Work function and density of states near the Fermi level for a set of films that contain cobalt

The work function and density of states near the Fermi level of 15 films that contain cobalt are listed below. They were computed with the unnamed code, using r2SCAN. These calculations start from structures relaxed with PBE.

| crystal | crystal structure | film | work function (eV) | DOS within 0.2 eV of the Fermi level (states/eV per atom) |
|---|---|---|---|---|
| FeCo2Pt(110) | – | 8 Å, Pt at the surface | 5.28 | 0.70 |
| CoCuSi4(11-20) | R-3m | 5.8 Å | 5.03 | 0.45 |
| CoNiSi2(110) | Pmm2 | 8.7 Å | 4.95 | 0.53 |
| FeCo(110) | – | 8 Å, Fe at the surface | 4.90 | 0.45 |
| CoPd(100) | C2/m | 17.4 Å | 4.81 | 0.85 |
| CoRh(10-10) | R-3m | 3.8 Å | 4.65 | 1.03 |
| AlCo(001) | P2_13 | 11.5 Å | 4.54 | 0.96 |
| Al4CoAg(11-20) | R-3m | 6.2 Å | 4.51 | 0.56 |
| CoCu(11-20) | WC type | 8.7 Å | 4.49 | 0.58 |
| Al3Co3Ni2Pt2(11-20) | – | 8 Å, Co at the surface | 4.48 | 0.49 |
| Al2Tl2CoAu(11-20) | R-3m | 8.4 Å | 4.34 | 0.59 |
| Fe2Co5(100) | – | 8 Å, Fe at the surface | 4.16 | 0.73 |
| CoAg(11-20) | R-3m | 9.5 Å | 4.12 | 0.60 |
| Al6Co(001) | C2/m | 19.0 Å | 4.05 | 0.45 |
| MnFeCo5(100) | – | 8 Å, Mn at the surface | 3.90 | 0.67 |

The work function of FeCo2Pt(110) is 5.28 eV, the largest in the table. The work function of MnFeCo5(100) is 3.90 eV, the smallest. The density of states near the Fermi level does not follow the work function in any clear way in this table. The work function is almost equal for AlCo(001) (4.54 eV) and Al4CoAg(11-20) (4.51 eV). The density of states near the Fermi level, however, is 0.96 states/eV per atom for AlCo(001) and 0.56 states/eV per atom for Al4CoAg(11-20).